## Single layers: band gap and electron affinity

We report calculated band gap and electron affinity for 9 single layers. Calculations used PBE+D3(BJ) in Quantum ESPRESSO.

```
crystal  band gap (eV)  electron affinity (eV)
CdF2             3.815                    4.99
HC               3.450                    1.30
GaTeCl           2.301                    4.20
CdGeI4           1.976                    3.90
GeAsSe           1.899                    3.74
SiGeP2           1.591                    4.10
CdPb3O4          1.490                    2.57
Bi2S3            1.153                    5.26
GaCuBr4          0.441                    4.67
```

Bi2S3 has the largest electron affinity in the table (5.26 eV), and HC has the smallest electron affinity (1.30 eV). The data give no consistent trend linking electron affinity to band gap.